## Densities of states near the Fermi level across crystals that contain indium

The table below covers 16 crystals that contain indium. The densities of states near the Fermi level in it were calculated with LDA (VWN), using FLEUR. The structures weren't relaxed again. They had been relaxed with PBEsol before. Unlike the other values, the mean atomic mass doesn't come from a calculation. The formula fixes it.

```
crystal	structure	DOS within 0.2 eV of the Fermi level (states/eV per atom)	mean atomic mass (u)
Er3InN	Pm-3m	7.299	126
Co3InN	Pm-3m	0.801	61
InNi3PdBi	P3m1	0.643	101
In2AuSb3	P-3m1	0.540	132
InGe	I-4m2	0.499	94
InNi3N	Pm-3m	0.399	61
Y3InN	Pm-3m	0.377	79
ZnInSb	P4/nmm	0.362	101
ZnInPt	Imma	0.333	125
InAu3	Pmmn	0.316	176
InCu2Sb	P-6m2	0.302	91
In3SbN2	I-4m2	0.302	82
In4Bi3Sb	I4mm	0.272	151
InAgAu	P6_3/mmc	0.233	140
InCu3O2	R-3m	0.071	56
GaInSb2	R3m	0.033	107
```

- The density of states near the Fermi level spans from 0.033 states/eV per atom for GaInSb2 up to 7.299 states/eV per atom for Er3InN.
- Mean atomic mass and density of states near the Fermi level don't seem to be connected in any clear way for these crystals.
- Compare Er3InN and ZnInPt. Their mean atomic mass is nearly the same, 126 u and 125 u, but their density of states near the Fermi level differs clearly, 7.299 states/eV per atom against 0.333 states/eV per atom.